The table below lists the volume per atom and transverse speed of sound of 9 crystals that contain germanium. All values were calculated with PET-MAD-S 1.6 using UPET. Not all of the crystals considered here are necessarily accessible in practice. Calculations of this kind do not decide that question, and some of the crystals exist only on paper.

\begin{tabular}{lrr}
\hline
crystal & volume per atom (Å³) & transverse speed of sound (km/s) \\
\hline
TlAgGeF6 (F-43m) & 16.8 & 1.38 \\
SiGeSn2 (P3m1) & 28.2 & 2.40 \\
Sc5GeTe4 (I4/m) & 24.7 & 2.52 \\
TiWSiGe (Pmm2) & 15.1 & 2.66 \\
BeCdGe2As4 (I-4) & 22.5 & 2.66 \\
ZnCu2GeS4 (Aem2) & 18.6 & 2.71 \\
Hf3Rh3Si2Ge (P-6) & 15.7 & 2.79 \\
Si4GeC5 (Imm2) & 10.7 & 6.69 \\
Si4GeC5 (I-4m2) & 10.7 & 6.69 \\
\hline
\end{tabular}

Crystals with a higher transverse speed of sound tend to have a smaller volume per atom. The tendency does not hold for Sc5GeTe4 and TlAgGeF6. Here Sc5GeTe4 has the higher transverse speed of sound (2.52 km/s, against 1.38 km/s for TlAgGeF6), but its volume per atom, 24.7 Å³, is larger than the 16.8 Å³ found for TlAgGeF6.